The values in this table are change in volume per atom, maximum gap near the Fermi level and distance to the site's neighbours for 7 point defects in crystals that contain oxygen, calculated in SIESTA 5.4.2 at the PBE level.

| crystal | crystal structure | defect | change in volume (%) | max. gap near the Fermi level (eV) | mean distance to neighbours (Å) |
|---|---|---|---|---|---|
| HfO2 | P4_2/nmc | 6.25% Si, +3% biaxial strain in the (001) plane | −0.157 | 4.3 | 1.696 |
| ZrO2 | P2_1/c | Cl-doped, cell of 24 atoms | 3.755 | 3.6 | 2.593 |
| TiO2 | Fd-3m | Ge-doped, cell of 24 atoms | −1.303 | 3.4 | 1.770 |
| SrTiO3 | P4/mmm | La-doped, +1% biaxial strain in the (001) plane, cell of 30 atoms | 0.104 | 2.0 | 2.760 |
| Sr5CdO6 | Pmmm | La-doped, cell of 24 atoms | 2.581 | 1.8 | 2.487 |
| InGaZnO4 | R3m | F-doped, cell of 28 atoms | 2.282 | 1.0 | 2.203 |
| CdSnO3 | C2/m | Ga-doped, cell of 30 atoms | −0.328 | 0.3 | 1.928 |

In most cases, a crystal whose distance to the site's neighbours is larger also has a change in volume per atom that is larger. The trend does not hold everywhere. La-doped SrTiO3 has a larger distance to the site's neighbours than La-doped Sr5CdO6 (2.760 Å vs. 2.487 Å), and still its change in volume per atom (0.104 %) is smaller than that of La-doped Sr5CdO6 (2.581 %).